Maximum atomic spin moment, work function and density of states near the Fermi level of films that contain iron

The table gives calculated maximum atomic spin moment, work function and density of states near the Fermi level for 7 films that contain iron. The calculations were done in SIESTA at the LDA level. The structures we used were relaxed beforehand with a different method, PBEsol.

```
crystal,crystal structure,film,max. spin moment of an atom (μB),work function (eV),DOS within 0.2 eV of the Fermi level (states/eV per atom)
NbFeCoSi(110),F-43m,4.1 Å,0.00,4.191,0.92
TiFe2Sn(110),Heusler,8.4 Å,1.30,4.328,1.03
Fe2Pd3Te5(11-20),–,"10 Å, Fe at the surface",1.89,4.617,0.82
MnFe2(001),Fmmm,11.9 Å,2.21,4.934,1.31
Fe2CoNi(110),Pmmm,8.1 Å,2.71,4.977,1.16
MnFe2Ni3(001),P2/m,18.2 Å,2.80,4.958,1.16
Fe2Ni3(100),C2/m,10.7 Å,3.02,4.292,1.02
```

Crystals with a higher density of states near the Fermi level mostly also have a larger work function. This does not hold for Fe2Ni3(100) and Fe2Pd3Te5(11-20), though: the density of states near the Fermi level of Fe2Ni3(100) is higher (1.02 states/eV per atom compared with 0.82 states/eV per atom), yet its work function is smaller than that of Fe2Pd3Te5(11-20) (4.292 eV compared with 4.617 eV). The density of states near the Fermi level ranges from 0.82 states/eV per atom for Fe2Pd3Te5(11-20) up to 1.31 states/eV per atom for MnFe2(001).